Each of the 10 films with (110) faces in the table was calculated with PBEsol in VASP, and the columns give the surface energy and work function that came out.

```
crystal	crystal structure	film	surface energy (J/m²)	work function (eV)
ScCd(110)	CsCl type	14.8 Å	1.29	3.94
TiAl2Ag(110)	P4/mmm	4.1 Å	1.47	4.11
TaNb3(110)	Fm-3m	4.6 Å	2.41	4.55
Al3Cu(110)	P4/mmm	7.9 Å	1.29	4.46
LiMnPd2(110)	Heusler	4.3 Å	1.41	4.22
CoNi2Si6(110)	Immm	9.3 Å	1.40	4.98
MnFePdSi(110)	F-43m	4.1 Å	1.81	4.60
MgSc(110)	CsCl type	7.6 Å	1.18	3.88
LaH2(110)	fluorite	5.9 Å	0.97	1.86
Li2ZnGe(110)	F-43m	4.3 Å	0.68	3.19
```

- Among these crystals, Li2ZnGe(110) has the lowest surface energy, 0.68 J/m², while TaNb3(110) has the highest surface energy, 2.41 J/m².
- A larger work function is usually found in the crystals with a higher surface energy, although not in every case.
- An example that breaks the trend is TiAl2Ag(110), which has a higher surface energy than Al3Cu(110) (1.47 J/m² and 1.29 J/m²) but a work function that is smaller (4.11 eV and 4.46 eV).
- TaNb3(110) and CoNi2Si6(110) do not follow the tendency either. With 2.41 J/m² for TaNb3(110) and 1.40 J/m² for CoNi2Si6(110), the surface energy is higher for TaNb3(110), while the work function is smaller for TaNb3(110), at 4.55 eV against 4.98 eV.